Calculated minimum direct gaps of crystals that contain sulfur

I calculated the minimum direct gaps of 18 crystals that contain sulfur with LDA, using VASP, and put the results in the table below. For the structures I used PBE+D3(BJ) relaxations done in advance, with a different method from the one used here. The mean atomic mass in the table is taken from the formula and is not a calculation result. I should add that a calculation like this does not show whether all of these crystals can be made, and some exist only on paper.

```
crystal           mean atomic mass (u)  minimum direct gap (eV)
Al4Te2SeS (P3m1)                    59                      1.2
ZrSnSe2S2 (P3m1)                    72                      1.2
Zr2PtSnS8 (C2/m)                    63                      0.8
Bi4Se3SI4 (Pm)                     134                      1.4
Sn3Se5S (R3)                        87                      0.7
As4Se3S3 (Cm)                       63                      0.8
W2MoSe2S4 (Cm)                      83                      1.5
GaS (P6_3/mmc)                      51                      1.4
Hf2SeS3 (P3m1)                      89                      1.2
Li2NbPS6 (R3)                       33                      0.9
W2MoS6 (Cm)                         73                      1.3
ZrSeS (P2_1/m)                      67                      0.5
SnSeS (Pm)                          77                      0.7
WMo3Se2S6 (P3m1)                    68                      1.1
In2SeS (Cm)                         85                      0.3
ZrSn2S6 (C2/m)                      58                      0.6
CdS5 (Pmn2_1)                       45                      0.8
Zr2Se3S3 (Pm)                       64                      0.4
```

The minimum direct gap ranges from 0.3 eV for In2SeS up to 1.5 eV for W2MoSe2S4. The minimum direct gap tells you little about the mean atomic mass in this table. I don't see a consistent pattern. Taking only the 3 crystals that contain molybdenum, the average minimum direct gap is 1.3 eV. The remaining crystals average 0.9 eV.